Table of defect formation energy and outward shift of the neighbours for point defects in crystals that contain gallium

Calculated values, PET-OMat-S+D3(BJ) in UPET 0.3.1: defect formation energy and outward shift of the neighbours for 12 point defects in crystals that contain gallium, one row per crystal.

| crystal | crystal structure | defect | defect formation energy (eV) | mean outward shift of neighbours (Å) |
|---|---|---|---|---|
| AlGaIn2As4 | Pmm2 | In-on-As antisite (next to 2 Al and 2 Ga), cell of 32 atoms | 2.558 | 0.148 |
| GaAlN2 | Cm | Ga vacancy (site 2 of 3), cell of 23 atoms | 7.638 | 0.142 |
| Al2GaInN4 | P-42m | N-on-Al antisite, cell of 32 atoms | 8.637 | 0.091 |
| AlGaInP3 | C2 | Ga-on-Al antisite (site 1 of 2), cell of 36 atoms | 0.376 | 0.005 |
| GaAlP2 | Cm | Al-on-Ga antisite (site 2 of 2), cell of 32 atoms | -0.355 | -0.004 |
| GaP | wurtzite | P-on-Ga antisite, −1.5% biaxial strain in the (0001) plane, cell of 36 atoms | 1.710 | -0.062 |
| AlGa4In3P8 | Pm | P vacancy (site 2 of 8), cell of 31 atoms | 3.575 | -0.070 |
| AlGa3AsP3 | R3m | P vacancy (site 3 of 3), cell of 31 atoms | 3.285 | -0.190 |
| Ga4Se3S | P3m1 | S vacancy, cell of 31 atoms | 3.242 | -0.194 |
| Ga2SeS | P6_3mc | Se vacancy, −1.5% biaxial strain in the (0001) plane, cell of 31 atoms | 2.388 | -0.273 |
| GaIn3TeSe3 | P3m1 | Se vacancy (site 3 of 3), cell of 31 atoms | 2.363 | -0.321 |
| Ga8Se7S | P3m1 | Se vacancy (site 3 of 7), cell of 47 atoms | 2.711 | -0.356 |

I find no clear relation between the outward shift of the neighbours and the defect formation energy in this table. Averaged over the 5 crystals that contain phosphorus, the defect formation energy is 1.718 eV. For the rest it is 4.220 eV. The N-on-Al antisite in Al2GaInN4 has the highest defect formation energy in the table (8.637 eV), and the Al-on-Ga antisite in GaAlP2 has the lowest defect formation energy (-0.355 eV).

Defect energies are for neutral defects, with atoms exchanged with the pure elements.